## Computed lattice parameter a, density of states near the Fermi level, Fermi velocity and density of crystals of space group P4/mmm that contain gold

We calculated lattice parameter a, density of states near the Fermi level, Fermi velocity and density for 8 crystals of space group P4/mmm that contain gold. The method was r2SCAN+rVV10. The program was VASP 6.6.1. The results are listed below.

```
crystal  a (Å)  DOS within 0.2 eV of the Fermi level (states/eV per atom)  mean Fermi velocity (×10⁵ m/s)  density (g/cm³)
InCuAu2   4.19                                                       0.27                            12.5             14.1
InAu2Pd   4.07                                                       0.41                             7.4             14.8
InNiAu2   4.03                                                       0.53                             5.6             14.5
InAu      3.73                                                       0.26                            13.0             12.8
TaAu3     2.93                                                       0.51                             6.9             18.5
NbAu3     2.90                                                       0.53                             6.4             16.4
CuAu      2.85                                                       0.29                            11.7             15.0
AuPt      2.82                                                       0.73                             5.3             20.1
```

The lattice parameter a ranges from 2.82 Å for AuPt to 4.19 Å for InCuAu2. Crystals with a larger lattice parameter a mostly have a lower density.

InAu2Pd and InAu run against this tendency. The lattice parameter a of InAu2Pd is larger, at 4.07 Å against 3.73 Å. Yet its density is higher, at 14.8 g/cm³ against 12.8 g/cm³. TaAu3 and CuAu likewise break the pattern. The lattice parameter a is larger for TaAu3 (2.93 Å) than for CuAu (2.85 Å). The density of TaAu3 (18.5 g/cm³) is still higher than that of CuAu (15.0 g/cm³). For the 4 crystals that contain indium, the lattice parameter a averages 4.00 Å. For all others it averages 2.88 Å. Compare CuAu with AuPt. Their lattice parameters a nearly match, at 2.85 Å and 2.82 Å. Their densities do not, at 15.0 g/cm³ and 20.1 g/cm³.